# Table of maximum atomic spin moment, formation energy and lattice parameter c for crystals of space group R-3c that contain oxygen

For 8 crystals of space group R-3c that contain oxygen I computed the maximum atomic spin moment, formation energy and lattice parameter c with PBEsol. The calculations were carried out in the unnamed code, and the table summarizes the results.

| crystal | max. spin moment of an atom (μB) | formation energy (eV/atom) | c (Å) |
|---|---|---|---|
| Fe2O3 | 0.854 | −1.31 | 13.1877 |
| Gd2O3 | 6.774 | −3.49 | 15.0886 |
| MnCO3 | 4.166 | −1.44 | 15.4533 |
| FeCO3 | 3.374 | −1.21 | 14.8910 |
| Mn2O3 | 1.681 | −1.65 | 13.5061 |
| LaMnO3 | 3.095 | −2.69 | 13.1878 |
| NiCO3 | 1.581 | −1.16 | 14.4825 |
| V2O3 | 0.802 | −2.37 | 14.2286 |

I observe a general tendency for the lattice parameter c to be larger in crystals whose maximum atomic spin moment is larger, with some exceptions. An exception is LaMnO3: its maximum atomic spin moment of 3.095 μB is larger than that of NiCO3 (1.581 μB), but its lattice parameter c is smaller, 13.1878 Å compared with 14.4825 Å. The lattice parameter c ranges from 13.1877 Å for Fe2O3 to 15.4533 Å for MnCO3. Splitting the table, the 3 crystals that contain carbon average 14.9423 Å in lattice parameter c, while the others average 13.8398 Å.